Here you will find 18 crystals that contain cadmium with their elastic constant C44, elastic constant C12, minimum optical phonon frequency and volume per atom, each value calculated using SevenNet-0 as implemented in SevenNet.

```
crystal      structure  C44 (GPa)  C12 (GPa)  min. optical phonon at Γ (cm⁻¹)  volume per atom (Å³)
Cd2GeSnO6           R3      25.49     130.47                            95.76                 12.71
MgZnCd2O4         P3m1      19.63      81.44                            39.45                 14.60
LaCeCd3Pb3       P-4m2      22.48      45.01                            37.87                 28.12
CdPbTeSe           R3m      18.71      35.71                            46.53                 29.08
Cd5Te4Se           R3m       8.77      28.44                            19.43                 35.12
Cd2AsCl           P3m1       4.78      35.92                            36.97                 31.22
ScCd2Ru        Heusler      29.87      88.71                            42.16                 19.00
Cd2AsI            P3m1       2.61      26.82                            28.91                 36.32
Zn4CdO5          I-4m2      48.05      71.84                            62.24                 13.25
ZnCdO2           P-4m2      40.68      68.41                            99.11                 14.58
Mg4ZnCdO6        P-3m1      56.75     103.00                            68.64                 10.38
CaZn6CdS8        P-42m      26.29      53.57                            60.90                 22.20
MgZn2CdS4         P3m1      19.64      46.17                            45.78                 22.38
Li2CdSi        Heusler      37.00      43.25                            60.40                 15.87
Cd2Ge2N3Cl3         R3       7.32      84.17                            46.49                 17.37
CdSnF4            R-3m      27.57      72.99                            34.83                 15.20
ZnBe2Cd2Te5        R3m      10.92      34.22                            22.08                 29.07
MgZnCd2S4          R3m      16.68      41.40                            37.94                 23.84
```

The highest elastic constant C44 in the table belongs to Mg4ZnCdO6, at 56.75 GPa. At the other end, Cd2AsI has the lowest elastic constant C44, at 2.61 GPa. The elastic constant C44 mostly runs against the volume per atom. Crystals whose volume per atom is larger generally show a lower elastic constant C44.

A case that breaks the pattern is LaCeCd3Pb3. Its volume per atom of 28.12 Å³ is larger than the 17.37 Å³ of Cd2Ge2N3Cl3, and yet its elastic constant C44, at 22.48 GPa, is higher than the 7.32 GPa of Cd2Ge2N3Cl3. For the 5 entries that contain oxygen, the elastic constant C44 averages 38.12 GPa. For all other entries the average is 17.90 GPa.